## Mean nearest-neighbour distance and effective electron mass of crystals of space group P1

This table covers 18 crystals of space group P1. For each, the mean nearest-neighbour distance and effective electron mass were computed with r2SCAN. VASP 6.6.1 was used.

```json
[
  {"crystal": "Mg3ZnSi2Sn2O12", "mean nearest-neighbour distance (Å)": 1.8301, "electron mass (mₑ)": 0.39},
  {"crystal": "YZn2InSi2N6", "mean nearest-neighbour distance (Å)": 1.8537, "electron mass (mₑ)": 0.28},
  {"crystal": "Zn3CdSi2Ge2O12", "mean nearest-neighbour distance (Å)": 1.8598, "electron mass (mₑ)": 0.28},
  {"crystal": "Ge2SnS2O4", "mean nearest-neighbour distance (Å)": 1.8713, "electron mass (mₑ)": 0.37},
  {"crystal": "Al7GaP4N4", "mean nearest-neighbour distance (Å)": 2.0238, "electron mass (mₑ)": 0.42},
  {"crystal": "Sc3Al2InN6", "mean nearest-neighbour distance (Å)": 2.0965, "electron mass (mₑ)": 0.53},
  {"crystal": "MgZn3Cl8", "mean nearest-neighbour distance (Å)": 2.2779, "electron mass (mₑ)": 0.47},
  {"crystal": "Zn3CdHg2S6", "mean nearest-neighbour distance (Å)": 2.3878, "electron mass (mₑ)": 0.14},
  {"crystal": "CdHg5S6", "mean nearest-neighbour distance (Å)": 2.3940, "electron mass (mₑ)": 0.46},
  {"crystal": "AlGa7In4As6P6", "mean nearest-neighbour distance (Å)": 2.4376, "electron mass (mₑ)": 0.10},
  {"crystal": "Zn2Sn2SbAsP2", "mean nearest-neighbour distance (Å)": 2.4604, "electron mass (mₑ)": 0.05},
  {"crystal": "CdHg5Se6", "mean nearest-neighbour distance (Å)": 2.5266, "electron mass (mₑ)": 0.46},
  {"crystal": "Zn12Te10SeS", "mean nearest-neighbour distance (Å)": 2.5441, "electron mass (mₑ)": 0.12},
  {"crystal": "Al2CuAgTe4", "mean nearest-neighbour distance (Å)": 2.5921, "electron mass (mₑ)": 0.14},
  {"crystal": "Al2GaInSb4", "mean nearest-neighbour distance (Å)": 2.6829, "electron mass (mₑ)": 0.07},
  {"crystal": "AlGaInSb3", "mean nearest-neighbour distance (Å)": 2.6860, "electron mass (mₑ)": 0.07},
  {"crystal": "CdHg5Te6", "mean nearest-neighbour distance (Å)": 2.7235, "electron mass (mₑ)": 0.34},
  {"crystal": "RbK3Sn2I12", "mean nearest-neighbour distance (Å)": 3.0507, "electron mass (mₑ)": 0.67}
]
```

The effective electron mass ranges from 0.05 mₑ for Zn2Sn2SbAsP2 to 0.67 mₑ for RbK3Sn2I12. In this table, no clear relation is seen between mean nearest-neighbour distance and effective electron mass.

Of these crystals, 3 contain antimony. Their mean effective electron mass is 0.06 mₑ. For the others, it is 0.34 mₑ. A close pair in mean nearest-neighbour distance is formed by Al2GaInSb4 and CdHg5Te6, with 2.6829 Å and 2.7235 Å. In effective electron mass they are clearly apart: 0.07 mₑ and 0.34 mₑ.